### Point defects in crystals that contain phosphorus: computed outward shift of the neighbours and defect formation energy

Listed here are the outward shift of the neighbours and defect formation energy of 12 point defects in crystals that contain phosphorus. All values were obtained from PBEsol calculations run in the unnamed plane-wave code.

```
crystal     crystal structure                                              defect  mean outward shift of neighbours (Å)  defect formation energy (eV)
HfP                  P6_3/mmc                  P-on-Hf antisite, cell of 32 atoms                                  −0.1                          6.48
ZrPI                        –           Zr-on-I antisite, sheet, cell of 36 atoms                                   0.3                          4.62
Al2In2P3N                P3m1  In vacancy (next to 3 N and 1 P), cell of 31 atoms                                   0.2                          4.44
Ga5InP6                    Cm    In-on-P antisite (site 1 of 4), cell of 36 atoms                                   0.2                          3.13
AlGaInSb2P             C222_1                         P vacancy, cell of 23 atoms                                  −0.1                          2.55
GaAlP2                  I-42d                  P-on-Ga antisite, cell of 32 atoms                                   0.0                          2.48
In5Sb2P3                  R3m           P vacancy (site 3 of 3), cell of 29 atoms                                  −0.3                          2.34
Ga2AsP                    R3m                 Ga-on-As antisite, cell of 28 atoms                                   0.0                          2.15
LiNi2P2                I4/mmm                        Ni vacancy, cell of 24 atoms                                  −0.1                          1.42
Al3InP4                 I-42m   In-on-Al antisite (site 1 of 2), cell of 32 atoms                                   0.1                          0.81
V5P3N                P6_3/mcm           V vacancy (8-fold site), cell of 35 atoms                                  −0.1                          0.75
GaPt5P                 P4/mmm  Ga-on-Pt antisite (11-fold site), cell of 28 atoms                                   0.2                          0.64
```

The highest defect formation energy in the table is found for the P-on-Hf antisite in HfP (6.48 eV), and the lowest defect formation energy for the Ga-on-Pt antisite in GaPt5P (0.64 eV). Within this table, outward shift of the neighbours cannot be predicted from defect formation energy in any evident way.

The defects are neutral, and their energies refer to atoms exchanged with the pure elements.